Here we have 9 films with (111) faces that contain platinum. Their mean nearest-neighbour distance and surface energy were computed with MEAM, using LAMMPS 22 Jul 2025.

```
crystal     crystal structure   film  mean nearest-neighbour distance (Å)  surface energy (J/m²)
Al2Pt(111)       antifluorite  6.8 Å                               2.5256                    0.5
Ni3Pt(111)         Cu3Au type  6.3 Å                               2.5299                    1.6
Cu3Pt(111)         Cu3Au type  4.3 Å                               2.5466                    1.4
Fe3Pt(111)         Cu3Au type  6.5 Å                               2.5786                    2.3
NiPt3(111)         Cu3Au type  4.5 Å                               2.6574                    1.7
VPt3(111)          Cu3Au type  6.8 Å                               2.6891                    2.1
FePt3(111)         Cu3Au type  8.9 Å                               2.6961                    2.1
AlPt3(111)         Cu3Au type  6.7 Å                               2.7121                    1.8
TiPt3(111)         Cu3Au type  6.8 Å                               2.7796                    2.2
```

On the whole, the surface energy follows the mean nearest-neighbour distance: a crystal with a larger mean nearest-neighbour distance usually has a higher surface energy. The tendency does not hold for AlPt3(111) compared with Fe3Pt(111). Although the mean nearest-neighbour distance of AlPt3(111) is larger, at 2.7121 Å against 2.5786 Å, its surface energy of 1.8 J/m² is lower than the 2.3 J/m² of Fe3Pt(111). The highest surface energy in the table belongs to Fe3Pt(111) (2.3 J/m²), the lowest to Al2Pt(111) (0.5 J/m²). Compare Al2Pt(111) and Ni3Pt(111): almost equal in mean nearest-neighbour distance (2.5256 Å against 2.5299 Å), but well apart in surface energy (0.5 J/m² against 1.6 J/m²).